Calculations with r2SCAN+D3(BJ) in the unnamed plane-wave code gave the elastic constant C13 and Poisson's ratio of the 12 crystals that contain sulfur listed here. Unlike the other columns, the mean atomic mass was obtained from the formula alone.

| crystal | C13 (GPa) | mean atomic mass (u) | Poisson's ratio |
|---|---|---|---|
| Ga4TeSeS2 (P3m1) | 10 | 68.70 | 0.236 |
| GeSeS (P3m1) | 11 | 61.22 | 0.241 |
| PtSnS4 (P3m1) | 16 | 73.67 | 0.243 |
| SiS2 (P4_2/nmc) | 10 | 30.74 | 0.246 |
| GeSnSe2S2 (P3m1) | 11 | 68.90 | 0.251 |
| Bi2Sb2S3 (R-3m) | 25 | 108.24 | 0.255 |
| NbMoS4 (P-6m2) | 9 | 52.85 | 0.258 |
| In4TeSeS2 (P3m1) | 12 | 91.25 | 0.260 |
| HfMoS4 (P-6m2) | 8 | 67.11 | 0.274 |
| SnS2 (P4_2/nmc) | 16 | 60.94 | 0.281 |
| LuBiS2O (P4/nmm) | 36 | 92.81 | 0.315 |
| ZnHgSeS (R3m) | 45 | 94.25 | 0.354 |

Of all entries, the elastic constant C13 of ZnHgSeS was highest (45 GPa), and that of HfMoS4 was lowest (8 GPa). As a tendency, the elastic constant C13 was higher for crystals with a higher mean atomic mass.

Against this tendency, the elastic constant C13 of Ga4TeSeS2 (10 GPa) was lower than that of SnS2 (16 GPa), even though its mean atomic mass was higher (68.70 u against 60.94 u). HfMoS4 and SiS2 formed a further exception: HfMoS4 had the higher mean atomic mass of the two (67.11 u against 30.74 u), yet its elastic constant C13 of 8 GPa was lower than the 10 GPa of SiS2. A similar mean atomic mass did not mean a similar elastic constant C13: In4TeSeS2 and LuBiS2O had 91.25 u and 92.81 u, yet 12 GPa and 36 GPa.

It was not shown by calculations of this kind that all of these crystals can be made, and some exist only on paper.